Point defects in crystals that contain carbon: maximum gap near the Fermi level and distance to the site's neighbours

For each of 14 point defects in crystals that contain carbon the table gives maximum gap near the Fermi level and distance to the site's neighbours from r2SCAN calculations run in VASP.

```
crystal  crystal structure                             defect  max. gap near the Fermi level (eV)  mean distance to neighbours (Å)
Si2PbC3               P3m1          P-doped, cell of 36 atoms                                 0.3                            1.881
C                        –  Ge-doped, sheet, cell of 32 atoms                                 0.5                            1.861
GeCS4                  I-4         Sb-doped, cell of 30 atoms                                 0.9                            2.547
CoCO3                 R-3c         Cd-doped, cell of 40 atoms                                 1.5                            2.263
KCSN                  Pbcm                           12.5% Ca                                 4.0                            2.514
Si5SnC6               P3m1                            4.17% N                                 1.0                            1.947
Si6GeC5               P31m          P-doped, cell of 36 atoms                                 1.0                            2.030
SnC7                 P-43m         Al-doped, cell of 32 atoms                                 1.7                            1.821
Si3SnC4              P-43m          N-doped, cell of 32 atoms                                 1.7                            1.995
ZrSiC2                 R3m                             25% Sb                                 0.6                            2.158
SiSn5C6               P31m          N-doped, cell of 36 atoms                                 1.4                            2.171
Be2C          antifluorite          P-doped, cell of 24 atoms                                 0.8                            2.087
Si2GeC               I-42d         Sb-doped, cell of 32 atoms                                 0.5                            2.518
SiC                     Cm         Sb-doped, cell of 32 atoms                                 1.1                            2.180
```

Sb-doped GeCS4 has the largest distance to the site's neighbours in the table (2.547 Å), and Al-doped SnC7 has the smallest distance to the site's neighbours (1.821 Å). A plot of maximum gap near the Fermi level against distance to the site's neighbours for these crystals would show scatter rather than a trend. Mean distance to the site's neighbours: 2.365 Å for the 3 crystals that contain germanium, 2.080 Å for the remaining ones. Close in distance to the site's neighbours (2.514 Å, 2.518 Å), KCSN with 12.5% Ca and Sb-doped Si2GeC are clearly apart in maximum gap near the Fermi level (4.0 eV, 0.5 eV).